Calculations with PBE in VASP 6.6.1 supplied the net spin moment per atom, formation energy and volume per atom shown here for 9 crystals that contain carbon. Mean atomic mass is not a calculated result but follows from the chemical formula. Densities calculated with PBE are usually slightly too low, since its volumes are slightly larger than measured.

```
crystal     structure  mean atomic mass (u)  net moment per atom (μB)  formation energy (eV/atom)  volume per atom (Å³)
Ga3Co20C6       Fm-3m                    50                     0.535                       0.038                   9.6
Zn3Ni9B2C3      P-62m                    46                     0.000                       0.034                   9.6
Cr2PtBC          Cmcm                    64                     0.074                       0.025                  10.1
Hf2Fe21C6       Fm-3m                    55                     1.301                      -0.048                  10.2
V7Os6C8          P6/m                    76                     0.000                       0.252                  10.3
Sc5Cr2C7         Cmmm                    29                     0.000                      -0.427                  11.8
FePt6C3            Cm                   126                     0.231                       0.481                  13.3
Mn6Sn4C      P6_3/mmc                    74                     1.082                      -0.024                  15.7
Cd8Co4C         Fd-3m                    88                     0.130                       0.191                  16.9
```

FePt6C3 has the highest formation energy in the table, at 0.481 eV/atom, and Sc5Cr2C7 the lowest, at -0.427 eV/atom. Crystals with a higher formation energy mostly have a higher mean atomic mass as well, though not without exceptions. Consider Ga3Co20C6 and Mn6Sn4C. Although the formation energy of Ga3Co20C6 is higher (0.038 eV/atom against -0.024 eV/atom), its mean atomic mass is lower: 50 u against 74 u. Also against the trend: Zn3Ni9B2C3 has a higher formation energy than Hf2Fe21C6 (0.034 eV/atom vs. -0.048 eV/atom) but a lower mean atomic mass (46 u vs. 55 u).